## Results for crystals of space group C222 that contain oxygen (lattice parameter a, lattice parameter b and formation energy)

The table lists 15 crystals of space group C222 that contain oxygen with their lattice parameter a, lattice parameter b and formation energy. Every value comes from my SevenNet-l3i5 calculations in SevenNet 0.13.0.

\begin{tabular}{lrrr}
\hline
crystal & a (Å) & b (Å) & formation energy (eV/atom) \\
\hline
SnC2O6 & 4.42 & 9.13 & -0.8551 \\
Ge2CO6 & 5.11 & 8.57 & -1.2610 \\
TiC2O6 & 4.30 & 8.98 & -1.5242 \\
ZrTiGe2O8 & 5.39 & 10.04 & -2.3044 \\
Ti4GeSnO12 & 5.75 & 10.04 & -2.4950 \\
HfSi3O8 & 5.15 & 9.04 & -2.6617 \\
ZrSi2O6 & 5.20 & 10.01 & -2.8958 \\
HfSi2O6 & 5.20 & 9.89 & -2.9616 \\
Y2TaNbO8 & 5.70 & 11.20 & -3.0889 \\
HfTi2O6 & 5.83 & 10.35 & -3.0993 \\
ZrTi3O8 & 5.46 & 10.06 & -3.1014 \\
LaScTa2O8 & 5.62 & 11.59 & -3.1528 \\
ZrHf2NbO8 & 5.69 & 10.57 & -3.1778 \\
ZrHfTi2O8 & 5.55 & 10.24 & -3.2229 \\
Zr2HfTiO8 & 5.62 & 10.54 & -3.3001 \\
\hline
\end{tabular}

HfTi2O6 comes out on top in lattice parameter a at 5.83 Å, while TiC2O6 sits at the bottom with 4.30 Å. As far as I can see, lattice parameter b and lattice parameter a tend to rise together here. One case that goes against this is LaScTa2O8 and HfTi2O6: LaScTa2O8 has the larger lattice parameter b of the two (11.59 Å against 10.35 Å), yet its lattice parameter a of 5.62 Å is smaller than the 5.83 Å of HfTi2O6. Split by whether they contain carbon, the crystals give mean lattice parameters a of 4.61 Å (those 3) and 5.51 Å (the rest).